# Band gaps computed for crystals of three elements

We calculated the band gaps of 13 crystals of three elements with HSE06, using VASP. The results are listed below. All structures had been relaxed beforehand with r2SCAN. The column for mean atomic mass comes from the formula, not from the calculations.

```
crystal   structure  mean atomic mass (u)  band gap (eV)
Nb3AsP2          C2                    69          0.000
HgPbTe2      P4/mmm                   166          0.000
Cd3Te2Se      P-6m2                   112          0.000
Sn4Te3S5        R3m                    85          0.000
Hf3BN2         Immm                    96          0.000
Si8GeSn3       P31m                    54          0.388
Al3GaFe2         C2                    44          0.680
MnCdO3       I4/mcm                    43          0.735
MgZnS2       P4/mmm                    38          0.783
ScIn5N6       P-4m2                    59          1.033
YGa5N6        P-3m1                    43          1.707
LaAlO3         P3m1                    43          3.632
ScBiO3          R3c                    60          4.239
```

- For the 3 entries that contain oxygen, the mean band gap comes to 2.869 eV. The other entries average 0.459 eV.
- Compared pair by pair, the crystal whose mean atomic mass is higher usually has the smaller band gap.
- The tendency does not hold for ScBiO3 and MnCdO3. Although ScBiO3 has a higher mean atomic mass (60 u against 43 u), its band gap of 4.239 eV is larger than the 0.735 eV of MnCdO3.